This table covers 12 crystals of space group Cm that contain sulfur. Their formation energy and band gap were calculated in GPAW at the PBEsol level. Mean atomic masses come from the chemical formulas, not from the calculations.

| crystal | mean atomic mass (u) | formation energy (eV/atom) | band gap (eV) |
|---|---|---|---|
| Hg4Te2SeS | 146.1 | -0.1740 | 0.000 |
| Ge8TeSe2S5 | 64.2 | -0.2335 | 0.227 |
| PtTeS | 118.2 | -0.2732 | 0.000 |
| Ni2TeS | 69.3 | -0.3005 | 0.000 |
| Sn4Se5S3 | 80.5 | -0.3827 | 0.253 |
| SnSeS | 76.6 | -0.3965 | 0.388 |
| Cd7HgS8 | 77.7 | -0.5880 | 0.847 |
| Zn4Pb4SeS7 | 87.1 | -0.6005 | 1.686 |
| Zn4HgSe2S3 | 71.6 | -0.6222 | 0.209 |
| Zn4SeS3 | 54.6 | -0.7782 | 1.773 |
| Nb2B2S7O | 37.3 | -0.8067 | 0.265 |
| CsK3SeS5 | 48.9 | -0.8424 | 1.159 |

Broadly, a higher formation energy goes with a smaller band gap in this set. SnSeS runs against this trend: its formation energy is higher than that of Zn4HgSe2S3 (-0.3965 eV/atom against -0.6222 eV/atom), yet its band gap, at 0.388 eV, is larger than the 0.209 eV of Zn4HgSe2S3. Likewise, the band gap of Zn4Pb4SeS7 is larger than that of Nb2B2S7O (1.686 eV against 0.265 eV), even though Zn4Pb4SeS7 has the higher formation energy, -0.6005 eV/atom compared with -0.8067 eV/atom. Mean band gap: 1.223 eV for the 3 crystals that contain zinc, 0.349 eV for the others.